# Calculated mean nearest-neighbour distance and surface energy for films with (001) faces

The values of mean nearest-neighbour distance and surface energy shown here for 12 films with (001) faces come from MACE-MPA-0 calculations carried out in MACE.

```
crystal	crystal structure	film	mean nearest-neighbour distance (Å)	surface energy (J/m²)
Co(001)	fcc	15.6 Å	2.45	2.6
Fe(001)	fcc	8.5 Å	2.44	2.3
OsO2(001)	rutile	9.6 Å	1.92	2.0
OsS2(001)	Pa-3	5.6 Å	2.29	1.3
Al4Ga(001)	C2/m	12.1 Å	2.77	1.0
Au(001)	fcc	10.3 Å	2.93	0.9
TiO2(001)	Pbcn	9.9 Å	1.84	0.8
ScTaO4(001)	C2/m	6.5 Å	1.94	0.6
Ba2HfO4(001)	I4/mmm	6.7 Å	2.31	0.5
EuS(001)	rock salt	5.8 Å	2.84	0.5
BaWO4(001)	I4_1/a	6.3 Å	1.97	0.4
PdSe2(001)	Pa-3	9.3 Å	2.46	0.2
```

Of all the entries, Co(001) comes out with the highest surface energy (2.6 J/m²) and PdSe2(001) with the lowest surface energy (0.2 J/m²). Knowing the mean nearest-neighbour distance of a crystal in this table tells one little about its surface energy. The mean nearest-neighbour distance of Fe(001) and of PdSe2(001) is nearly identical, at 2.44 Å and 2.46 Å, yet the surface energy is 2.3 J/m² for Fe(001) and 0.2 J/m² for PdSe2(001).